**Density and volume per atom of crystals that contain nickel**

The table gives density and volume per atom for 8 crystals that contain nickel, calculated with PBE in the unnamed plane-wave code. Mean atomic mass needs no calculation and is derived from the formula.

| crystal | structure | mean atomic mass (u) | density (g/cm³) | volume per atom (Å³) |
|---|---|---|---|---|
| Zr6NiTe2 | P-62m | 95.7 | 7.4 | 21.330 |
| Ti4NiPt3Si8 | Pm | 66.3 | 7.2 | 15.352 |
| Ni5Pd2IrSi8 | Pm | 57.7 | 7.2 | 13.275 |
| Co3NiSi8 | I4/mmm | 38.3 | 4.9 | 12.907 |
| CoNi2Cu3Rh2 | Fmm2 | 71.6 | 9.7 | 12.263 |
| MnFeNi | I4mm | 56.5 | 8.4 | 11.226 |
| FeNiB2 | Pmn2_1 | 34.0 | 7.1 | 7.907 |
| NiH | rock salt | 29.9 | 7.7 | 6.450 |

The volume per atom is largest for Zr6NiTe2 and smallest for NiH. Broadly, mean atomic mass rises with volume per atom. An exception is Ni5Pd2IrSi8. Its volume per atom, 13.275 Å³, is larger than that of CoNi2Cu3Rh2, 12.263 Å³, but its mean atomic mass, 57.7 u, is lower than the 71.6 u of CoNi2Cu3Rh2. Densities from PBE are usually slightly too low, because its volumes are slightly larger than measured. Some of these crystals exist only on paper, and calculations like these do not tell whether all of them can be made.